The values in the table were obtained from DSH calculations in VASP and cover the minimum direct gaps of 9 crystals of three elements. The geometries came from an earlier relaxation with PBEsol. The mean atomic mass was derived from the formula of each crystal rather than calculated.

| crystal | structure | mean atomic mass (u) | minimum direct gap (eV) |
|---|---|---|---|
| Zr2N2O | I4/mmm | 45.29 | 3.71 |
| Al2GaP3 | Imm2 | 36.10 | 2.74 |
| Al2GaSb3 | Imm2 | 81.49 | 1.74 |
| ScGaN2 | Pmc2_1 | 35.67 | 4.00 |
| Al2GaN3 | Imm2 | 27.62 | 5.18 |
| Al2GaAs3 | Imm2 | 58.08 | 2.43 |
| ScNbO4 | Cmmm | 33.64 | 4.43 |
| Cs2PtCl6 | Fm-3m | 74.84 | 5.14 |
| GaBN2 | P3m1 | 27.14 | 5.23 |

A higher mean atomic mass tended to go with a smaller minimum direct gap in this set. The tendency did not hold for Cs2PtCl6 and Al2GaP3. Although the mean atomic mass of Cs2PtCl6 was higher (74.84 u, compared with 36.10 u), its minimum direct gap came out larger (5.14 eV, compared with 2.74 eV). GaBN2 gave the largest minimum direct gap of all the crystals listed (5.23 eV), and Al2GaSb3 gave the smallest minimum direct gap (1.74 eV).